Elastic constant C44 and Poisson's ratio of crystals that contain oxygen

Listed below are 18 crystals that contain oxygen with their elastic constant C44 and Poisson's ratio, as computed with MACE-MPA-0 in MACE.

```
crystal             C44 (GPa)  Poisson's ratio
AlAu2BiO4 (P-3m1)          23           0.3955
SnPb3O (Pm-3m)             13           0.3763
Ni2PtTeO6 (R3)             58           0.3521
AlInCu2O4 (P-3m1)          24           0.3519
ZrTi5O6 (P-62m)            58           0.3411
SrCaNb2O6 (P4/mmm)         42           0.3329
PbBiO2 (P6_3/mmc)          22           0.3283
SrHfFe2O6 (R3)             47           0.3210
Ba3Nb2SnO9 (P-3m1)         33           0.3096
ZrO2 (P4_2/mnm)            87           0.3084
SnPbBi2O6 (R-3)            31           0.3072
NbGaPb2O6 (P4/mmm)         65           0.3012
SrAl2PbO6 (P4/mmm)         68           0.3005
Sc3InO6 (R3)               76           0.2981
KLaHf2O6 (P4/mmm)          77           0.2788
Sr2HfNbO6 (P4/m)           70           0.2734
Sr2HfSnO6 (P4/m)           88           0.2434
MgNiO2 (Fd-3m)            114           0.2411
```

The elastic constant C44 tends to fall as the Poisson's ratio rises across the table. Although Ni2PtTeO6 has a higher Poisson's ratio than SnPbBi2O6 (0.3521 and 0.3072), its elastic constant C44 of 58 GPa is higher than the 31 GPa of SnPbBi2O6. The Poisson's ratio of Ba3Nb2SnO9 (0.3096) is close to that of ZrO2 (0.3084). Their elastic constant C44, however, differs clearly, at 33 GPa and 87 GPa.